**Computed mean nearest-neighbour distance, lattice parameter c and density for crystals of the CdI2 type**

Values for mean nearest-neighbour distance, lattice parameter c and density of 18 crystals of the CdI2 type come from SevenNet-l3i5 calculations run in SevenNet.

| crystal | mean nearest-neighbour distance (Å) | c (Å) | density (g/cm³) |
|---|---|---|---|
| MnFe2 | 2.42 | 2.4160 | 8.20 |
| V2Mn | 2.52 | 2.5581 | 6.88 |
| Al2Re | 2.59 | 2.5992 | 9.44 |
| Ta2C | 2.19 | 4.9651 | 14.75 |
| Nb2C | 2.21 | 5.0010 | 7.65 |
| BaSi2 | 2.75 | 5.4137 | 4.14 |
| Co2Ru | 2.53 | 6.1973 | 10.05 |
| Ni2Pd | 2.52 | 6.2317 | 9.78 |
| Co2Ir | 2.55 | 6.2973 | 13.75 |
| Cu2Pt | 2.59 | 6.3287 | 13.28 |
| Al2Cu | 2.61 | 6.3838 | 4.45 |
| NiPt2 | 2.59 | 6.4684 | 17.44 |
| Ir2Ru | 2.71 | 6.6809 | 18.75 |
| PdPt2 | 2.80 | 6.8689 | 17.60 |
| Pt2Rh | 2.75 | 6.9152 | 17.73 |
| MgAl2 | 2.87 | 7.0853 | 2.33 |
| LiAu2 | 2.81 | 7.1081 | 13.26 |
| AuPt2 | 2.81 | 7.1877 | 19.63 |

A larger mean nearest-neighbour distance usually goes with a larger lattice parameter c. Al2Re and Ni2Pd go against this: Al2Re has the larger mean nearest-neighbour distance (2.59 Å vs 2.52 Å), yet its lattice parameter c is smaller (2.5992 Å vs 6.2317 Å).

At 2.87 Å, the mean nearest-neighbour distance of MgAl2 is the largest here. The mean nearest-neighbour distance of Ta2C, 2.19 Å, is the smallest. With almost equal mean nearest-neighbour distance (2.59 Å and 2.61 Å), Al2Re and Al2Cu still differ clearly in lattice parameter c (2.5992 Å and 6.3838 Å).